Formation energy and mean nearest-neighbour distance for a set of crystals that contain zirconium

Listed here are the formation energy and mean nearest-neighbour distance of 15 crystals that contain zirconium. All values were obtained from revPBE calculations run in SIESTA.

| crystal | formation energy (eV/atom) | mean nearest-neighbour distance (Å) |
|---|---|---|
| Sr2ZrSnO6 (P4/mmm) | -2.61 | 2.253 |
| ZrNbSi4 (Amm2) | -0.50 | 2.566 |
| Ca2ZrSnO6 (P4/mmm) | -2.48 | 2.227 |
| ZrHfGe2O8 (I-4) | -2.45 | 1.879 |
| ZrSi5Ge5C (Cm) | 0.09 | 2.287 |
| ZrMoO5 (Pm) | -2.45 | 1.899 |
| ZrHfN2 (P3m1) | -1.77 | 2.294 |
| ZrHfTaN3 (P2_1/m) | -1.49 | 2.238 |
| ZrHfNbN3 (P2_1/m) | -1.55 | 2.232 |
| Zr3GeO8 (I-42m) | -2.93 | 1.981 |
| ZrSi3O8 (R3m) | -2.68 | 1.658 |
| ZrGeN2 (R-3m) | -0.62 | 2.316 |
| Zr2Nb2MoC5 (R-3m) | -0.61 | 2.268 |
| Zr3Ti2N5 (Immm) | -1.79 | 2.204 |
| ZrHfN2 (P-3m1) | -1.77 | 2.294 |

The highest formation energy in the table is found for ZrSi5Ge5C (0.09 eV/atom), and the lowest formation energy for Zr3GeO8 (-2.93 eV/atom). On the whole, mean nearest-neighbour distance increases along with formation energy: where the formation energy is higher, the mean nearest-neighbour distance is usually larger too. A counterexample is given by Zr3Ti2N5 and Sr2ZrSnO6. Although Zr3Ti2N5 has the higher formation energy (-1.79 eV/atom against -2.61 eV/atom), a smaller mean nearest-neighbour distance is obtained for it (2.204 Å against 2.253 Å). This is also observed for ZrSi5Ge5C and ZrGeN2. Here, ZrSi5Ge5C is found to have the higher formation energy of the two (0.09 eV/atom, against -0.62 eV/atom for ZrGeN2), but a mean nearest-neighbour distance of 2.287 Å, which is smaller than the 2.316 Å of ZrGeN2. The 6 crystals that contain oxygen have a mean formation energy of -2.60 eV/atom. For the remaining crystals it is -1.11 eV/atom. Calculations of this kind do not show whether all of these crystals can actually be made, and some of them exist only on paper.